**Crystals that contain scandium and their calculated band gaps**

Using PBE in ABINIT, we obtain the band gaps of 8 crystals that contain scandium. The table below lists the results. Before these calculations, the crystal structures are relaxed with PBEsol. Unlike the other values, the mean atomic mass follows from the formula and requires no calculation.

```
crystal             mean atomic mass (u)  band gap (eV)
ScAlO3 (R3c)                       23.99          4.793
YScTa2O8 (P2)                      51.98          4.201
Sc3Al2GaN6 (Cm)                    28.55          2.609
Ca2ScTaO6 (P4/mmm)                 40.21          2.105
ScIn2BN4 (Cm)                      42.68          0.706
Sc4C3 (R-3m)                       30.84          0.226
Sc4Te2Se (R-3m)                    73.43          0.000
Sc6VTe2 (P-62m)                    63.99          0.000
```

Of the crystals in the table, 3 contain oxygen. Their mean band gap is 3.700 eV, that of the others 0.708 eV. Where the mean atomic mass is higher, the band gap is mostly smaller. The tendency does not hold for YScTa2O8 and Sc4C3. With 51.98 u against 30.84 u, YScTa2O8 has the higher mean atomic mass, yet its band gap is larger: 4.201 eV against 0.226 eV.